The table below lists surface energy, minimum direct gap and ionisation energy for 8 films with (100) faces. All values were calculated with PBE in VASP.

```
crystal        crystal structure    film  surface energy (J/m²)  minimum direct gap (eV)  ionisation energy (eV)
ZrHfO4(100)                I-4m2   6.0 Å                   0.93                    3.888                     6.4
InHO2(100)                Pmn2_1  10.0 Å                   1.07                    1.556                     6.5
GaAlP2(100)                P-4m2   9.7 Å                   0.83                    1.374                     5.5
YScN2(100)                P4/nmm   6.7 Å                   2.02                    1.032                     3.1
Zn2CdO3(100)                  C2  15.3 Å                   0.78                    0.565                     5.6
Ga5Sb4As(100)              I-4m2   8.7 Å                   0.45                    0.404                     4.5
InTe(100)                 I4/mcm  12.9 Å                   0.11                    0.390                     4.9
CuAsS(100)                  Pnma  11.4 Å                   0.32                    0.234                     4.4
```

YScN2(100) comes out with the highest surface energy, 2.02 J/m². At the other end is InTe(100), with 0.11 J/m². Crystals with a larger minimum direct gap mostly have a higher surface energy as well. It is a tendency, not a strict rule. Compare ZrHfO4(100) with YScN2(100). ZrHfO4(100) has the larger minimum direct gap of the two, 3.888 eV against 1.032 eV. Its surface energy is still lower, 0.93 J/m² against 2.02 J/m².